**Table of mean nearest-neighbour distance, band gap and lattice parameter c for crystals of space group P-31m**

The table lists the mean nearest-neighbour distance, band gap and lattice parameter c of 7 crystals of space group P-31m. All values were calculated with SCAN+rVV10 in VASP.

```
crystal  mean nearest-neighbour distance (Å)  band gap (eV)  c (Å)
Li2NbF6                               1.9718            0.0  4.574
Li2HfF6                               1.9786            8.3  4.575
SrBi2O6                               2.1635            1.6  5.317
ScSiS3                                2.2348            1.4  6.417
ScSiSe3                               2.3679            1.4  6.722
ScSiTe3                               2.5584            0.8  7.149
InGeTe3                               2.6304            0.6  7.209
```

The band gap and the lattice parameter c appear unrelated in this table. The smallest band gap belongs to Li2NbF6 (0.0 eV). The largest belongs to Li2HfF6 (8.3 eV).